**Computed values of distance to the site's neighbours and change in volume per atom for point defects in crystals that contain germanium**

The table below lists the distance to the site's neighbours and change in volume per atom of 10 point defects in crystals that contain germanium, all calculated with PBE in VASP.

| crystal | crystal structure | defect | mean distance to neighbours (Å) | change in volume (%) |
|---|---|---|---|---|
| SiGe | zinc blende | N-doped, cell of 32 atoms | 2.03 | -4.05 |
| GeSn3O8 | Immm | Ga-doped, cell of 24 atoms | 2.03 | -1.75 |
| GeSn4C3 | P-43m | 12.5% Ga | 2.21 | -2.96 |
| Si3Ge | R3m | Al-doped, cell of 28 atoms | 2.44 | 0.52 |
| PdGe | Pnma | 25% Si | 2.64 | -2.29 |
| SiGeSn2 | Pmm2 | 6.25% As | 2.66 | -0.60 |
| Si2GeSn | P-4m2 | Bi-doped, +0.75% biaxial strain in the (001) plane, cell of 32 atoms | 2.71 | 0.61 |
| Pt4Si3Ge | Pm | 8.33% Zn | 2.72 | -0.10 |
| GeS | R3m | 12.5% Sb, −3% biaxial strain in the (0001) plane | 2.73 | 6.02 |
| Si2Ge5Sn | R3m | 12.5% Sb | 2.74 | 2.50 |

The change in volume per atom follows the distance to the site's neighbours fairly well here. In most pairs of crystals, the one with the larger distance to the site's neighbours also has the larger change in volume per atom. Not every pair follows this pattern. Compare SiGeSn2 with 6.25% As and Al-doped Si3Ge: SiGeSn2 with 6.25% As has the larger distance to the site's neighbours, 2.66 Å to 2.44 Å, and still its change in volume per atom, -0.60 %, is smaller than the 0.52 % of Al-doped Si3Ge.